# Density, minimum direct gap and lattice parameter a for a set of crystals of space group F-43m that contain oxygen

Here we consider 9 crystals of space group F-43m that contain oxygen and report their density, minimum direct gap and lattice parameter a, which were calculated at the LDA level with the unnamed plane-wave code. The mean atomic mass is not a result of the calculations but follows directly from the chemical formula.

```
crystal,density (g/cm³),minimum direct gap (eV),a (Å),mean atomic mass (u)
LaHfAlPbO6,9.04,3.196,7.806,64.8
LaAlSnPbO6,8.32,3.405,7.770,58.8
LaZrAlPbO6,7.76,3.144,7.827,56.0
LaTiAlPbO6,7.76,2.689,7.621,51.7
BaNaTiBiO6,6.65,1.024,8.004,51.3
BaSrTiSnO6,6.45,3.279,7.947,48.8
HfGeO4,3.53,4.543,8.398,52.5
HfSnO4,3.47,3.811,8.840,60.2
HfTiO4,3.05,4.115,8.579,48.4
```

- At one end of the range stands HfSnO4, with a lattice parameter a of 8.840 Å, and at the other LaTiAlPbO6, with 7.621 Å.
- Crystals with a higher density tend to have a smaller lattice parameter a.
- Not every pair follows this pattern. Although LaHfAlPbO6 has a higher density than LaTiAlPbO6, 9.04 g/cm³ versus 7.76 g/cm³, its lattice parameter a of 7.806 Å is larger than that of LaTiAlPbO6, which is 7.621 Å.
- If we separate the 4 crystals that contain lead from the rest, their mean lattice parameter a is 7.756 Å, against 8.354 Å for the others.
- Moving one element down its group does not shift the lattice parameter a in a single direction, as the series LaTiAlPbO6 7.621 Å, LaZrAlPbO6 7.827 Å, LaHfAlPbO6 7.806 Å shows.